# Table of Poisson's ratio, bulk modulus, electronic permittivity and transverse speed of sound for crystals that contain sodium

Below are 10 crystals that contain sodium with their Poisson's ratio, bulk modulus, electronic permittivity and transverse speed of sound. All values were calculated with PBEsol using VASP.

```
crystal	Poisson's ratio	bulk modulus (GPa)	electronic relative permittivity	transverse speed of sound (km/s)
Na2NbBiO6 (R3)	0.27	126.0	6.408	3.4
NaScO2 (R-3m)	0.22	110.9	3.862	4.6
NaNO3 (R-3c)	0.29	28.7	2.281	2.5
Cs3NaF4 (Pm-3m)	0.31	27.6	2.308	1.7
Na3LiH4 (Pm-3m)	0.16	26.7	3.411	4.2
Na2Se (antifluorite)	0.25	25.3	3.968	2.4
NaClO3 (P2_1/m)	0.37	24.6	2.465	1.6
Na3LiBr4 (Pm-3m)	0.26	23.1	3.050	2.0
CsNaCl2 (Cmcm)	0.28	18.8	2.648	1.8
Cs3NaI4 (Pm-3m)	0.31	10.8	2.958	1.1
```

There is a general tendency here: the transverse speed of sound is mostly higher where the bulk modulus is higher. Compare NaNO3 with Na3LiH4. Although the bulk modulus of NaNO3 is higher (28.7 GPa against 26.7 GPa), its transverse speed of sound is lower, at 2.5 km/s against 4.2 km/s. Cs3NaF4 and Na2Se also go against the trend. Cs3NaF4 has the higher bulk modulus (27.6 GPa against 25.3 GPa), yet its transverse speed of sound is lower (1.7 km/s against 2.4 km/s). Na2NbBiO6 comes out on top for bulk modulus with 126.0 GPa, while Cs3NaI4 sits at the bottom with 10.8 GPa.